# Crystals that contain nickel: density of states near the Fermi level and formation energy

The density of states near the Fermi level and formation energy in this table were calculated for 9 crystals that contain nickel with PBEsol. The calculations were run in GPAW.

| crystal | structure | DOS within 0.2 eV of the Fermi level (states/eV per atom) | formation energy (eV/atom) |
|---|---|---|---|
| SrTiNi2Sb2 | R3m | 0.286 | -0.6289 |
| NiCu4AgBi2 | Pm | 0.398 | 0.1239 |
| Ta3NiC4 | Immm | 0.400 | -0.1908 |
| AlGaNi2 | P4/mmm | 0.428 | -0.5475 |
| CoNiRuGe6 | P3m1 | 0.437 | -0.1872 |
| In4Ni | I4_1/a | 0.438 | -0.0771 |
| Ni4CuAgSn2 | R3m | 0.541 | -0.0180 |
| Ti2Ni3PdSi2 | Pmm2 | 0.547 | -0.6554 |
| MnCo2Ni5 | Cmmm | 1.190 | 0.0027 |

The density of states near the Fermi level does not follow the formation energy in any clear way here. At 1.190 states/eV per atom, the density of states near the Fermi level of MnCo2Ni5 is the highest listed here. The lowest value, 0.286 states/eV per atom, is that of SrTiNi2Sb2.